# Calculated mean nearest-neighbour distance, minimum direct gap and effective hole mass of crystals that contain magnesium

For 11 crystals that contain magnesium we calculated the mean nearest-neighbour distance, minimum direct gap and effective hole mass with LDA, using VASP, and collected the results in the table below. Not every crystal here is known to be makeable. These calculations cannot show that, and some of the entries exist only on paper.

```
crystal,structure,mean nearest-neighbour distance (Å),minimum direct gap (eV),hole mass (mₑ)
Mg3Cd4HgTe8,Pm,2.77,0.8,0.208
Mg2SiO4,P-3m1,1.76,4.9,3.261
MgZn2S3,Cc,2.32,2.5,0.441
MgSiN2,I-42d,1.83,3.6,1.447
MgZn2S3,Imm2,2.32,2.5,0.438
MgZrInIr,F-43m,2.82,1.3,0.555
Na2Mg3Te4,P-43m,2.84,2.1,0.482
MgZn4CdS6,R3m,2.32,1.6,0.547
MgHfAl2O6,R32,1.89,3.9,0.817
Mg2GaAgTe4,I-42m,2.66,1.2,0.285
Mg4ZnO5,Immm,2.08,3.8,2.093
```

The mean nearest-neighbour distance and the minimum direct gap mostly move in opposite directions: a larger mean nearest-neighbour distance usually comes with a smaller minimum direct gap. Compare Na2Mg3Te4 with Mg2GaAgTe4. Although Na2Mg3Te4 has the larger mean nearest-neighbour distance (2.84 Å, against 2.66 Å), its minimum direct gap of 2.1 eV is larger than the 1.2 eV of Mg2GaAgTe4.

On average, the minimum direct gap is 4.2 eV for the 3 crystals that contain oxygen, and 1.9 eV for the rest. Mg2SiO4 has the largest minimum direct gap in the table, at 4.9 eV. The smallest minimum direct gap belongs to Mg3Cd4HgTe8, at 0.8 eV.